VASP 6.6.1 calculations with PBE gave the minimum direct gap, mean nearest-neighbour distance, electron affinity and surface energy of the 13 films with (11-20) faces set out in the table.

```
crystal	crystal structure	film	minimum direct gap (eV)	mean nearest-neighbour distance (Å)	electron affinity (eV)	surface energy (J/m²)
KSbO3(11-20)	R-3	5.5 Å	2.386	2.0797	3.705	0.549
GaAlN2(11-20)	P3m1	9.5 Å	2.214	1.8754	3.584	1.902
Mg4TeSe3(11-20)	R3m	10.8 Å	2.162	2.5770	3.503	0.372
CuScO2(11-20)	P6_3/mmc	8.1 Å	2.155	1.8970	2.110	0.990
AlGaO3(11-20)	R3c	9.9 Å	2.132	1.8695	4.929	1.558
GaInAsP(11-20)	P3m1	4.1 Å	1.912	2.4002	3.647	0.405
ZnSiP2(11-20)	P3m1	3.8 Å	1.873	2.1996	4.206	0.386
Ga2SbP(11-20)	R3m	4.1 Å	1.610	2.4055	3.751	0.350
GaP(11-20)	wurtzite	5.8 Å	1.519	2.3515	4.515	0.699
BP(11-20)	wurtzite	14.4 Å	1.322	1.9335	4.411	1.595
Al4Sb2AsP(11-20)	R3m	8.4 Å	1.172	2.5045	4.171	0.518
AlIn4As5(11-20)	R3m	6.5 Å	0.777	2.6067	4.471	0.496
Al5As4P(11-20)	R3m	6.0 Å	0.371	2.4313	5.044	0.780
```

On the whole, crystals with a larger minimum direct gap have a smaller electron affinity. The tendency is not without exceptions. It does not hold for AlGaO3(11-20) against Al4Sb2AsP(11-20): minimum direct gap 2.132 eV against 1.172 eV, but electron affinity 4.929 eV against 4.171 eV, so the electron affinity of AlGaO3(11-20) is larger. The same happens with KSbO3(11-20) and CuScO2(11-20). With 2.386 eV for KSbO3(11-20) against 2.155 eV for CuScO2(11-20), KSbO3(11-20) has the larger minimum direct gap, and still its electron affinity (3.705 eV) is larger than that of CuScO2(11-20) (2.110 eV).